The table below lists the minimum direct gaps of 8 crystals that contain tin, calculated with HSE06+D3(BJ) in VASP 6.6.1. The structures were taken from an earlier relaxation with PBE+D3(BJ). The mean atomic mass requires no calculation, since it is determined by the formula alone.

```
crystal	structure	minimum direct gap (eV)	mean atomic mass (u)
SnSe2	CdI2 type	1.57	92.2
SnSeS	P2_1/m	1.57	76.6
SnS2	P6_3mc	2.23	60.9
SnS2	I-42d	2.65	60.9
SnS2	CdI2 type	2.67	60.9
CdSn5O6	Cm	1.91	66.8
Sn3Se2S4	Cm	1.65	71.4
MgSnO2	P4mm	2.81	43.8
```

The table shows a tendency for the minimum direct gap to be smaller in crystals whose mean atomic mass is higher. Averaged over the 3 crystals that contain selenium, the minimum direct gap is 1.60 eV. For the remaining crystals the mean is 2.45 eV.